The following table gives calculated minimum direct gap, Poisson's ratio and Young's modulus for 8 crystals of space group Amm2. The calculations used r2SCAN and were carried out in VASP.

| crystal | minimum direct gap (eV) | Poisson's ratio | Young's modulus (GPa) |
|---|---|---|---|
| B4AsP3 | 1.464 | 0.12 | 368.50 |
| B4SbP3 | 0.731 | 0.14 | 317.24 |
| AlB3As4 | 0.929 | 0.19 | 208.29 |
| Si7Sn | 0.521 | 0.22 | 146.18 |
| Ga4As3P | 1.210 | 0.23 | 123.07 |
| SiGe7 | 0.471 | 0.25 | 103.51 |
| ZrPN3 | 0.966 | 0.34 | 169.17 |
| Cd4TeSeS2 | 0.754 | 0.37 | 42.37 |

The highest Poisson's ratio in the table belongs to Cd4TeSeS2, and the lowest Poisson's ratio belongs to B4AsP3. Sorting by Poisson's ratio and by Young's modulus gives broadly opposite orders, since crystals with a higher Poisson's ratio tend to have a lower Young's modulus. A counterexample: ZrPN3 (Poisson's ratio 0.34, Young's modulus 169.17 GPa) and Ga4As3P (Poisson's ratio 0.23, Young's modulus 123.07 GPa). The Poisson's ratio of ZrPN3 is higher, yet its Young's modulus is higher. Splitting the table by whether the crystals contain boron gives a mean Poisson's ratio of 0.15 for those 3 crystals and 0.28 for the rest.